Worked example: densities of states near the Fermi level of crystals that contain silicon

Below you will find 10 crystals that contain silicon, together with their densities of states near the Fermi level. These numbers were calculated using Quantum ESPRESSO and PBE. These calculations start from crystal structures that had been relaxed with another method, namely PBEsol. Unlike the other columns, the mean atomic mass is simply worked out from the formula of each crystal.

| crystal | mean atomic mass (u) | DOS within 0.2 eV of the Fermi level (states/eV per atom) |
|---|---|---|
| CoPtMo2Si2 (R-3m) | 83.68 | 0.83 |
| HfVSiGe (Pmm2) | 82.54 | 0.69 |
| TiNiSiGe (Pm) | 51.82 | 0.60 |
| VSi2 (P6_222) | 35.70 | 0.58 |
| Co2Pd2RuSi5 (P4mm) | 57.22 | 0.53 |
| NbSiC2 (R3m) | 36.25 | 0.46 |
| ZrW3Si4 (Pmm2) | 94.39 | 0.42 |
| Ta2NbSi3Ge3 (C2) | 84.11 | 0.37 |
| CoNiRuSi6 (Imm2) | 43.02 | 0.35 |
| MoSi2 (I4/mmm) | 50.71 | 0.09 |

The density of states near the Fermi level ranges from 0.09 states/eV per atom for MoSi2 up to 0.83 states/eV per atom for CoPtMo2Si2. Sorting the table by density of states near the Fermi level does not put the mean atomic mass into any recognisable order.